This table collects calculated mean nearest-neighbour distance and effective electron mass for 16 crystals that contain zirconium. The calculations used LDA and were carried out in VASP 6.6.1.

| crystal | mean nearest-neighbour distance (Å) | electron mass (mₑ) |
|---|---|---|
| ZrHfW2O10 (P1) | 1.8570 | 1.230 |
| Zr2HfO6 (Immm) | 2.1645 | 0.758 |
| MgZrTlIr (F-43m) | 2.8389 | 1.062 |
| Sr2ZrHfO6 (I4/m) | 2.1551 | 0.666 |
| ZrGe2O6 (C222) | 1.7518 | 0.746 |
| SrZrO3 (cubic perovskite) | 2.2214 | 0.470 |
| ZrSnPb2O6 (R3m) | 2.1045 | 0.342 |
| ZrAl2PbO6 (R32) | 1.9538 | 1.273 |
| BaSrZr2O6 (Fm-3m) | 2.2376 | 0.465 |
| ZrGeO4 (R-3m) | 2.0923 | 0.931 |
| BaCaZr2O6 (Fm-3m) | 2.2294 | 0.478 |
| Sr3ZrHf2O9 (Cmmm) | 2.1955 | 0.463 |
| ZrHfSiGeO8 (P-1) | 1.8589 | 0.439 |
| Ba4ZrSnO8 (C2/m) | 2.2229 | 0.494 |
| ZrGeO4 (Pmmn) | 1.9414 | 0.285 |
| Y4ZrHfSi2O14 (Cm) | 1.8435 | 0.492 |

The effective electron mass and the mean nearest-neighbour distance show no clear relation in this table. The largest and smallest values of mean nearest-neighbour distance are found for MgZrTlIr (2.8389 Å) and ZrGe2O6 (1.7518 Å) respectively.